Each row of the table is one of 9 films that contain indium, and the columns give its electron affinity and minimum direct gap. The numbers were calculated in GPAW 26.7.0 with LDA. The structures used here are not relaxed with the same method. They were relaxed earlier with PBE.

```
crystal         crystal structure                    film  electron affinity (eV)  minimum direct gap (eV)
GaInSb2(11-20)               P3m1                   9.1 Å                   4.112                      0.9
In2SbAs(11-20)               P3m1                   9.1 Å                   4.331                      0.8
In2BiSb(11-20)                  –  7 Å, Bi at the surface                   4.456                      0.2
InTe(101)                  I4/mcm                  11.0 Å                   4.499                      0.7
NaInF4(11-20)                R-3m                   7.8 Å                   4.533                      4.1
GaInAsN(11-20)               P3m1                   7.4 Å                   4.540                      0.6
InSb(110)             zinc blende                   7.0 Å                   4.552                      0.7
AgInTe2(11-20)                R3m                   9.3 Å                   4.702                      0.4
AlInS3(10-10)                 R-3                   3.7 Å                   4.775                      1.8
```

Knowing the electron affinity of a crystal in this table tells you little about its minimum direct gap. The largest electron affinity here is that of AlInS3(10-10), 4.775 eV, and the smallest is that of GaInSb2(11-20), 4.112 eV.